The table lists the mean nearest-neighbour distance and minimum direct gap of 8 crystals of space group Cm that contain phosphorus, calculated with r2SCAN+D3(BJ)-ATM in the unnamed plane-wave code. The values of mean atomic mass were taken from the formulas and were not part of the computed results.

```
crystal      mean atomic mass (u)  mean nearest-neighbour distance (Å)  minimum direct gap (eV)
B6PN5                        13.8                               1.5958                    2.358
Ga7AsP6                      53.5                               2.3563                    1.998
Ga5InP6                      54.1                               2.3619                    1.774
Al7AsP6                      32.1                               2.3684                    2.131
AlGa3As2P2                   56.0                               2.3789                    1.729
AlGaIn2AsP3                  61.8                               2.4221                    1.344
AlIn5As2P4                   72.9                               2.4837                    1.153
In7AsP6                      76.0                               2.5531                    0.923
```

Of the crystals in the table, In7AsP6 had the largest mean nearest-neighbour distance (2.5531 Å) and B6PN5 the smallest mean nearest-neighbour distance (1.5958 Å). In most cases, a larger minimum direct gap was accompanied by a smaller mean nearest-neighbour distance. The trend was broken by Al7AsP6 and Ga7AsP6: although the minimum direct gap was larger for Al7AsP6 (2.131 eV) than for Ga7AsP6 (1.998 eV), the mean nearest-neighbour distance of Al7AsP6 was larger, at 2.3684 Å against 2.3563 Å. The series Al7AsP6 2.3684 Å, Ga7AsP6 2.3563 Å, In7AsP6 2.5531 Å differed only in one element, taken from successive rows of the same group, yet the mean nearest-neighbour distance varied non-monotonically.